Computed substitution energy and change in volume per atom of lithium-doped crystals

Calculations with PET-OMAD-S in UPET 0.3.1 gave the substitution energy and change in volume per atom shown here. The table contains 15 lithium-doped crystals.

```json
[
  {"crystal": "Ti3Pd5", "crystal structure": "P4/mmm", "defect": "Li-doped, cell of 32 atoms", "substitution energy (eV)": 0.6, "change in volume (%)": -0.372},
  {"crystal": "HgPt2Se3", "crystal structure": "P-3m1", "defect": "Li-doped, cell of 36 atoms", "substitution energy (eV)": 0.2, "change in volume (%)": -0.306},
  {"crystal": "Mg", "crystal structure": "fcc", "defect": "Li-doped, cell of 27 atoms", "substitution energy (eV)": -0.1, "change in volume (%)": -0.318},
  {"crystal": "NaIO4", "crystal structure": "I4_1/a", "defect": "Li-doped, cell of 24 atoms", "substitution energy (eV)": 0.2, "change in volume (%)": -1.822},
  {"crystal": "Mg3Zn2O5", "crystal structure": "C2/m", "defect": "Li-doped, cell of 30 atoms", "substitution energy (eV)": -1.1, "change in volume (%)": -1.059},
  {"crystal": "Au5Sn", "crystal structure": "R32", "defect": "Li-doped, cell of 24 atoms", "substitution energy (eV)": -1.2, "change in volume (%)": -0.827},
  {"crystal": "CdHg3Te4", "crystal structure": "P-43m", "defect": "Li-doped, cell of 32 atoms", "substitution energy (eV)": -0.5, "change in volume (%)": -1.232},
  {"crystal": "AlNi", "crystal structure": "CsCl type", "defect": "Li-doped, cell of 32 atoms", "substitution energy (eV)": 0.8, "change in volume (%)": -0.398},
  {"crystal": "MoN", "crystal structure": "P6_3mc", "defect": "Li-doped, cell of 32 atoms", "substitution energy (eV)": -0.4, "change in volume (%)": -0.741},
  {"crystal": "CdSnB4", "crystal structure": "Pmmm", "defect": "Li-doped, cell of 24 atoms", "substitution energy (eV)": -1.8, "change in volume (%)": -4.573},
  {"crystal": "Ca3As2P", "crystal structure": "P-62m", "defect": "Li-doped, cell of 36 atoms", "substitution energy (eV)": 1.9, "change in volume (%)": -0.683},
  {"crystal": "SnC", "crystal structure": "R-3m", "defect": "Li-doped, cell of 28 atoms", "substitution energy (eV)": 0.0, "change in volume (%)": -0.695},
  {"crystal": "WSi2", "crystal structure": "I4/mmm", "defect": "Li-doped, cell of 27 atoms", "substitution energy (eV)": 2.2, "change in volume (%)": 0.189},
  {"crystal": "Nb3Au", "crystal structure": "Pm-3n", "defect": "Li-doped, cell of 32 atoms", "substitution energy (eV)": 1.7, "change in volume (%)": -0.600},
  {"crystal": "In4CuAg", "crystal structure": "I422", "defect": "Li-doped, cell of 24 atoms", "substitution energy (eV)": -0.4, "change in volume (%)": -0.768}
]
```

The substitution energy mostly rises with the change in volume per atom. Crystals with a larger change in volume per atom usually show a higher substitution energy. Against the trend, the substitution energy of Li-doped HgPt2Se3 is lower than that of Li-doped Ca3As2P, at 0.2 eV against 1.9 eV. This holds although the change in volume per atom of Li-doped HgPt2Se3 is larger, at -0.306 % against -0.683 %. The comparison of Li-doped MoN with Li-doped NaIO4 gives another counterexample. For change in volume per atom, the values are -0.741 % for Li-doped MoN and -1.822 % for Li-doped NaIO4, so the change in volume per atom of Li-doped MoN is larger. For substitution energy, the values are -0.4 eV for Li-doped MoN and 0.2 eV for Li-doped NaIO4, so the substitution energy of Li-doped MoN is lower. Li-doped Ca3As2P and Li-doped SnC have nearly the same change in volume per atom, at -0.683 % and -0.695 %. Their values of the substitution energy differ clearly, at 1.9 eV and 0.0 eV. Li-doped WSi2 has the largest change in volume per atom, with 0.189 %. Li-doped CdSnB4 has the smallest, with -4.573 %. Only neutral defects are considered. Their energies assume exchange of atoms with the pure elements.